A table of Poisson's ratio and shear modulus for crystals of four elements

Calculations with MACE-MPA-0 in MACE 0.3.16 provide the Poisson's ratio and shear modulus of the 10 crystals of four elements gathered in the table below. Unlike the other columns, the mean atomic mass requires no calculation of this kind, since it is fixed by the formula alone.

```
crystal     structure  Poisson's ratio  mean atomic mass (u)  shear modulus (GPa)
MgCdSi2P4         I-4             0.33                    40                 30.8
TiCr2Mo3N6      P-31m             0.30                    44                194.4
Al8CoNi4Ag       P2/m             0.27                    44                 71.8
Y2TaNbO8         Pnc2             0.35                    48                 51.7
Al5InAs5P          Cm             0.31                    55                 33.2
LiSn2BiO6      P4/mmm             0.31                    55                 67.1
BaSrHf2O6        Cmmm             0.25                    68                 94.0
GaIn4Sb4N          Cm             0.32                   103                 18.8
Cu2AgAuSn2       I4mm             0.39                   112                 17.4
PdPt3BiSb7         R3             0.30                   146                 39.5
```

The shear moduli range from 17.4 GPa for Cu2AgAuSn2 up to 194.4 GPa for TiCr2Mo3N6. Comparing the shear modulus with the Poisson's ratio, one finds that a higher shear modulus goes with a lower Poisson's ratio in most of the table. The tendency does not hold everywhere. Compared with Al5InAs5P, Y2TaNbO8 has the higher shear modulus (51.7 GPa against 33.2 GPa) but a Poisson's ratio that is higher, 0.35 against 0.31. The tendency is broken as well by LiSn2BiO6 and PdPt3BiSb7. Of the two, LiSn2BiO6 has the higher shear modulus (67.1 GPa against 39.5 GPa), whereas its Poisson's ratio is higher: 0.31 for LiSn2BiO6 and 0.30 for PdPt3BiSb7.